None of the numbers in this table were measured. They are the Fermi velocity and density of states near the Fermi level of 15 crystals that contain platinum, computed with LDA in SIESTA 5.4.2. The crystal structures used here had been relaxed beforehand with a different method, PBEsol. Only the mean atomic mass does not come from the calculations, since it is determined by the formula.

| crystal | structure | mean atomic mass (u) | mean Fermi velocity (×10⁵ m/s) | DOS within 0.2 eV of the Fermi level (states/eV per atom) |
|---|---|---|---|---|
| PdPtSi | I-4m2 | 109.9 | 6.98 | 0.42 |
| BaZnGaPt | R3m | 116.9 | 5.49 | 0.49 |
| FePt | P4/mmm | 125.5 | 5.05 | 0.66 |
| VPt2 | Immm | 147.0 | 4.64 | 0.69 |
| HfPt | Cmcm | 186.8 | 4.61 | 0.43 |
| NiPtMo | Imm2 | 116.6 | 4.26 | 0.67 |
| ScPt3 | Cu3Au type | 157.5 | 4.02 | 0.67 |
| PtMoSi | I4mm | 106.4 | 3.86 | 0.88 |
| PdPt | P4/mmm | 150.8 | 3.39 | 1.81 |
| CuAuPt2 | Heusler | 162.7 | 3.20 | 0.91 |
| Co2PdPt | Pmmm | 104.8 | 3.00 | 1.23 |
| Fe2CoPt | Cmmm | 91.4 | 2.93 | 0.98 |
| Fe2CoPt | Pmmm | 91.4 | 2.80 | 1.16 |
| FeNi2Pt | Cmmm | 92.1 | 2.76 | 1.05 |
| AlCoPt | half-Heusler | 93.7 | 2.14 | 1.34 |

Crystals with a higher Fermi velocity tend to have a lower density of states near the Fermi level. The tendency does not hold everywhere. Compared with FeNi2Pt, PdPt has a higher Fermi velocity (3.39 ×10⁵ m/s against 2.76 ×10⁵ m/s) but a higher density of states near the Fermi level (1.81 states/eV per atom against 1.05 states/eV per atom). On average, the density of states near the Fermi level is 1.18 states/eV per atom for the 4 crystals that contain cobalt and 0.79 states/eV per atom for the remaining ones. No crystal here exceeds PdPt in density of states near the Fermi level, which reaches 1.81 states/eV per atom, and none falls below PdPtSi, at 0.42 states/eV per atom.